For 18 crystals that contain thallium, the formation energy, mean nearest-neighbour distance and density were computed with UPET 0.3.1 using PET-OMAD-S. The values are collected in the table below.

| crystal | structure | formation energy (eV/atom) | mean nearest-neighbour distance (Å) | density (g/cm³) |
|---|---|---|---|---|
| AlTlPN | R3m | -0.189 | 2.19 | 6.692 |
| In2Tl | P6/mmm | 0.016 | 3.14 | 8.951 |
| TlAgI2 | I4/mcm | -0.507 | 3.01 | 7.379 |
| TlBi2 | P6/mmm | -0.036 | 3.27 | 11.331 |
| Mg2TlHgPt2Si2 | P3m1 | -0.380 | 2.64 | 9.503 |
| TlMo3Te3 | P6_3/m | -0.251 | 2.84 | 8.261 |
| Cs2GaTlCl6 | P4/mmm | -1.386 | 2.79 | 4.177 |
| TlSbI4 | Cmmm | -0.522 | 3.06 | 5.159 |
| MgTl3 | P6_3/mmc | 0.004 | 3.32 | 9.993 |
| Tl3AsSe3 | R3m | -0.259 | 2.73 | 7.894 |
| Li2TlBiCl6 | Fm-3m | -1.002 | 2.96 | 3.025 |
| AlTlHgTe4 | I-4 | -0.205 | 2.70 | 6.771 |
| Sr2InTlHg4 | R-3m | -0.440 | 3.21 | 10.329 |
| Rb2ScTlCl6 | P4/mmm | -1.721 | 2.77 | 3.295 |
| Tl2Ge2Br3Cl3 | P-4m2 | -0.809 | 2.82 | 5.136 |
| HfAlTlP2 | P-4m2 | -0.231 | 2.61 | 6.442 |
| Zn3TlAs2P | P-6m2 | -0.016 | 2.49 | 6.549 |
| TlBiI4 | Cmmm | -0.606 | 3.11 | 5.517 |

A higher formation energy generally goes along with a higher density in this table. A comparison of Zn3TlAs2P with Sr2InTlHg4 runs the other way. With -0.016 eV/atom against -0.440 eV/atom, the formation energy of Zn3TlAs2P is higher, while its density, 6.549 g/cm³ against 10.329 g/cm³, is lower. Not all of these crystals need exist outside of calculation. Results of this kind leave open whether they can be made.